Calculated surface energy and mean nearest-neighbour distance of 10 films that contain aluminium (MACE-MPA-0+D3(BJ), MACE).

| crystal | crystal structure | film | surface energy (J/m²) | mean nearest-neighbour distance (Å) |
|---|---|---|---|---|
| Al4CO4(010) | Cmc2_1 | 8.6 Å | 2.57 | 1.78 |
| AlN(110) | zinc blende | 9.3 Å | 2.65 | 1.86 |
| AlGaO3(0001) | R-3 | 8.9 Å | 1.42 | 1.86 |
| ScAlGaN3(11-20) | P3m1 | 6.4 Å | 1.82 | 1.89 |
| AlIn5N6(10-10) | P31m | 10.4 Å | 1.67 | 2.04 |
| Al4GaAs5(100) | I-4 | 13.5 Å | 1.35 | 2.46 |
| Al2SbAs(11-20) | P3m1 | 8.4 Å | 0.68 | 2.49 |
| Al2InSbAs2(100) | Imm2 | 6.3 Å | 0.70 | 2.51 |
| Al4InSb4P(100) | I-4 | 19.2 Å | 0.94 | 2.55 |
| Al3InSb3As(11-20) | R3m | 13.0 Å | 0.89 | 2.58 |

The surface energy is highest for AlN(110) (2.65 J/m²) and lowest for Al2SbAs(11-20) (0.68 J/m²). On the whole, the mean nearest-neighbour distance is smaller where the surface energy is higher.

The trend does not hold for Al4InSb4P(100) and Al2SbAs(11-20). Al4InSb4P(100) has the higher surface energy, 0.94 J/m² against 0.68 J/m², but its mean nearest-neighbour distance is larger, 2.55 Å against 2.49 Å. Mean surface energy: 0.80 J/m² for the 4 crystals that contain antimony, 1.91 J/m² for the rest.